### The ionisation energy, electron affinity and minimum direct gap of sheets that contain hafnium

Each row of the table is one of 14 sheets that contain hafnium, with its ionisation energy, electron affinity and minimum direct gap as obtained from LDA calculations in GPAW 26.7.0. Before these calculations, the structures had been relaxed with a different method, PBE+D3(BJ).

| crystal | form | ionisation energy (eV) | electron affinity (eV) | minimum direct gap (eV) |
|---|---|---|---|---|
| Zr3HfS8 | single layer | 6.55 | 5.58 | 0.97 |
| HfS3 | 2 layers | 6.04 | 5.18 | 0.95 |
| HfPt2Se6 | single layer | 5.39 | 4.76 | 0.87 |
| ZrHf3S8 | 2 layers | 6.50 | 5.64 | 0.86 |
| HfSnS4 | single layer | 6.68 | 6.58 | 0.84 |
| Hf3Se2S4 | single layer | 6.01 | 5.42 | 0.73 |
| ZrHf2Se3S3 | 3 layers | 5.87 | 5.47 | 0.56 |
| ZrHf3Se4S4 | single layer | 5.91 | 5.41 | 0.50 |
| Hf3TiS8 | 3 layers | 6.33 | 5.87 | 0.47 |
| ZrHf2Se4S2 | 2 layers | 5.78 | 5.46 | 0.46 |
| Hf2TiS6 | single layer | 6.28 | 5.85 | 0.44 |
| Zr2HfSe6 | single layer | 5.64 | 5.41 | 0.36 |
| LiHf2CuSe5 | 2 layers | 4.82 | 4.56 | 0.26 |
| HfTiS4 | single layer | 6.17 | 5.94 | 0.25 |

Of the crystals in the table, HfSnS4 has the largest electron affinity, at 6.58 eV, and LiHf2CuSe5 has the smallest, at 4.56 eV. The electron affinity mostly follows the ionisation energy, so that a higher ionisation energy tends to come with a larger electron affinity.

HfTiS4 and Zr3HfS8 are one counterexample. The ionisation energy of Zr3HfS8 (6.55 eV) is higher than that of HfTiS4 (6.17 eV), but the electron affinity of Zr3HfS8 (5.58 eV) is smaller than that of HfTiS4 (5.94 eV). Another case that does not follow the tendency is HfS3 compared with ZrHf2Se4S2. With 6.04 eV, HfS3 has the higher ionisation energy of the two, against 5.78 eV for ZrHf2Se4S2, but its electron affinity of 5.18 eV is smaller than the 5.46 eV found for ZrHf2Se4S2.